Computed elastic constant C12, mean nearest-neighbour distance and density of crystals with the half-Heusler structure

The table lists the elastic constant C12, mean nearest-neighbour distance and density of 14 crystals with the half-Heusler structure. All values were calculated with PET-OMat-S in UPET.

| crystal | C12 (GPa) | mean nearest-neighbour distance (Å) | density (g/cm³) |
|---|---|---|---|
| LiMgAl | 28 | 2.72 | 1.56 |
| LiGaSi | 39 | 2.54 | 3.43 |
| MgInSb | 44 | 3.07 | 4.85 |
| ScZnSb | 57 | 2.81 | 5.62 |
| MgAgN | 62 | 2.39 | 5.77 |
| CuAgSn | 66 | 2.68 | 8.12 |
| HfTiSi | 93 | 2.72 | 6.80 |
| TiCoAs | 106 | 2.43 | 6.84 |
| MnCoAs | 108 | 2.39 | 7.47 |
| HfPtGe | 122 | 2.67 | 12.60 |
| TaGaPt | 138 | 2.62 | 13.29 |
| NiMoSi | 147 | 2.42 | 6.96 |
| NiRuSi | 182 | 2.39 | 7.44 |
| IrMoSi | 193 | 2.54 | 10.47 |

Where the elastic constant C12 was higher, the density was mostly higher too. Not every pair followed it. NiMoSi had a higher elastic constant C12 than CuAgSn (147 GPa against 66 GPa), but a density of 6.96 g/cm³, which was lower than the 8.12 g/cm³ of CuAgSn. The elastic constant C12 ranged from 28 GPa for LiMgAl to 193 GPa for IrMoSi.